Listed below are the effective hole mass, refractive index and minimum optical phonon frequency of 8 crystals that contain calcium, each of them calculated at the PBEsol level with VASP.

<table>
<tr><th>crystal</th><th>structure</th><th>hole mass (mₑ)</th><th>long-wavelength refractive index</th><th>min. optical phonon at Γ (cm⁻¹)</th></tr>
<tr><td>CaMg2As2</td><td>P-3m1</td><td>0.23</td><td>3.03</td><td>111</td></tr>
<tr><td>CaLa2S4</td><td>I-42d</td><td>0.80</td><td>2.80</td><td>92</td></tr>
<tr><td>CaZr2PbO6</td><td>Amm2</td><td>0.69</td><td>2.32</td><td>42</td></tr>
<tr><td>Na3CaLaSe4</td><td>P-43m</td><td>1.35</td><td>2.09</td><td>49</td></tr>
<tr><td>CaC2</td><td>P-1</td><td>2.06</td><td>2.04</td><td>239</td></tr>
<tr><td>Ca2SiGeO6</td><td>Fm-3m</td><td>0.88</td><td>2.01</td><td>-192</td></tr>
<tr><td>Na3CaYS4</td><td>P-43m</td><td>1.37</td><td>2.00</td><td>65</td></tr>
<tr><td>Ca2SiO4</td><td>I4/mmm</td><td>1.11</td><td>1.95</td><td>195</td></tr>
</table>

Within this set, CaC2 has the largest effective hole mass, at 2.06 mₑ, whereas CaMg2As2 has the smallest effective hole mass, at 0.23 mₑ. On the whole, crystals with a larger effective hole mass tend to have a lower refractive index, although the tendency is not without exceptions. The comparison between CaC2 and Ca2SiO4 does not fit this picture. The effective hole mass of CaC2 is 2.06 mₑ, larger than the 1.11 mₑ of Ca2SiO4, but the refractive index of CaC2 is higher, at 2.04 compared with 1.95. Negative values in the phonon table should be read as imaginary frequencies. Wherever they occur, the structure cannot be regarded as stable in this form.